None of the values in this table are measured. The minimum direct gaps of these 16 crystals that contain molybdenum come from PBEsol calculations carried out in CP2K. Keep in mind that the structures were not relaxed with the same method: the relaxation was done with PBE+D3(BJ). One column is not a result of the calculations at all: the mean atomic mass is given by the formula.

\begin{tabular}{lrr}
\hline
crystal & mean atomic mass (u) & minimum direct gap (eV) \\
\hline
WMoSeS3 (P3m1) & 76 & 1.66 \\
WMoTe2S2 (Cm) & 100 & 1.19 \\
MoS2 (R3m) & 53 & 1.80 \\
MoS2 (P6\_3/mmc) & 53 & 1.73 \\
Mo4Se7S (Cm) & 81 & 1.12 \\
MoSeS (P6\_3mc) & 69 & 1.62 \\
W2Mo2Se7S (Cm) & 95 & 1.19 \\
Mo2TeSe2S (P-3m1) & 85 & 0.67 \\
W3MoSe8 (Pmm2) & 107 & 1.00 \\
WMo2S6 (Cm) & 63 & 1.24 \\
W2MoS6 (Cm) & 73 & 1.42 \\
MoSeS (P3m1) & 69 & 0.86 \\
WMoSe4 (Pmma) & 99 & 1.04 \\
WMo2S6 (P3m1) & 63 & 1.58 \\
W2Mo2Se5S3 (P3m1) & 88 & 1.11 \\
W3MoS8 (Imm2) & 75 & 1.49 \\
\hline
\end{tabular}

If we sort the table by minimum direct gap, MoS2 (R3m) comes out on top with 1.80 eV and Mo2TeSe2S at the bottom with 0.67 eV. In most cases, going to a crystal with a larger minimum direct gap brings a lower mean atomic mass. WMoTe2S2 and MoSeS (P3m1) run against this: WMoTe2S2 has the larger minimum direct gap (1.19 eV against 0.86 eV), yet its mean atomic mass is higher (100 u against 69 u). Averaged over the 9 crystals that contain selenium, the minimum direct gap is 1.14 eV, compared with 1.49 eV for the remaining ones.